Using the unnamed code at the r2SCAN level, we calculated the maximum shift of a host atom, defect formation energy and density of states near the Fermi level of 6 point defects in crystals that contain copper. The results are tabulated below.

| crystal | crystal structure | defect | max. shift of a host atom (Å) | defect formation energy (eV) | DOS within 0.4 eV of the Fermi level (states/eV per atom) |
|---|---|---|---|---|---|
| LaCu7O12 | Im-3 | La-on-Cu antisite (4-fold site), cell of 40 atoms | 0.4 | -5.42 | 0.4 |
| BaCuRuAs2 | I-4m2 | Ru vacancy, cell of 24 atoms | 0.1 | 0.35 | 0.7 |
| CuPd2Sn | Pmmm | Sn-on-Cu antisite (next to 2 Cu, 6 Pd and 4 Sn), cell of 32 atoms | 0.2 | 0.76 | 0.5 |
| CuGeAsSe | R3m | Se interstitial, cell of 29 atoms | 1.2 | 2.26 | 0.3 |
| CuAsS | Pnma | As interstitial, cell of 25 atoms | 0.8 | 2.40 | 0.1 |
| Ba2Cu3O5 | Cmmm | O vacancy (site 3 of 3), cell of 49 atoms | 0.2 | 2.53 | 0.3 |

The highest density of states near the Fermi level in the table belongs to the Ru vacancy in BaCuRuAs2, at 0.7 states/eV per atom, and the lowest to the As interstitial in CuAsS, at 0.1 states/eV per atom. Sorting the table by density of states near the Fermi level shows the maximum shift of a host atom generally decreasing, with some exceptions. For the La-on-Cu antisite in LaCu7O12 and the O vacancy in Ba2Cu3O5 the pattern is reversed: the La-on-Cu antisite in LaCu7O12 has the higher density of states near the Fermi level (0.4 states/eV per atom vs 0.3 states/eV per atom) but the larger maximum shift of a host atom (0.4 Å vs 0.2 Å).

The energies below are for neutral defects, taking the pure elements as the source and sink of the exchanged atoms.